Computed values of maximum atomic spin moment and maximum gap near the Fermi level for point defects in crystals that contain carbon

Values of maximum atomic spin moment and maximum gap near the Fermi level are given for 7 point defects in crystals that contain carbon. All were obtained from HSE06 calculations performed with VASP. Before these calculations, the structures had been relaxed with r2SCAN.

```
crystal  crystal structure                            defect  max. spin moment of an atom (μB)  max. gap near the Fermi level (eV)
CuBC4N4              P-43m        Al-doped, cell of 40 atoms                              0.15                                 3.3
CsCuC2            P4_2/mmc         P-doped, cell of 32 atoms                              0.27                                 1.7
Si5C3                P-43m  C interstitial, cell of 33 atoms                              0.37                                 0.9
C                        –                   3.12% Li, sheet                              0.46                                 0.7
SiC               wurtzite                          4.17% Au                              0.59                                 1.5
MnCN2                 R-3m         P-doped, cell of 32 atoms                              4.54                                 2.7
MnCO3                 R-3c      Mn vacancy, cell of 39 atoms                              4.61                                 3.1
```

For these crystals, the maximum gap near the Fermi level and the maximum atomic spin moment appear unrelated. The maximum gap near the Fermi level is largest for Al-doped CuBC4N4, at 3.3 eV, and smallest for C with 3.12% Li, at 0.7 eV.